### Crystals of space group R3m: densities

Here are 8 crystals of space group R3m together with their densities. These values are calculated, not measured: the method is PBE, and the program is VASP. The mean atomic mass is not a result of the calculations. It follows directly from the chemical formula.

```
crystal     density (g/cm³)  mean atomic mass (u)
AgSbTe2                5.46                121.21
ZnCdTeSe               5.38                 96.09
BePbAs2                6.29                 91.51
Mg2BiCl                4.37                 73.26
ZrGeSn3C3              6.02                 69.50
Al4BAs5                3.73                 49.33
Sc2GaIn2N5             6.47                 45.93
Ga6BiPO14              5.47                 40.10
```

If we sort by density, Sc2GaIn2N5 comes out on top with 6.47 g/cm³ and Al4BAs5 ends up last with 3.73 g/cm³. Plotting mean atomic mass against density for this table would show a scatter without a clear trend. Compare AgSbTe2 and Ga6BiPO14. Their density is nearly the same (5.46 g/cm³ and 5.47 g/cm³), but their mean atomic mass differs clearly: 121.21 u against 40.10 u.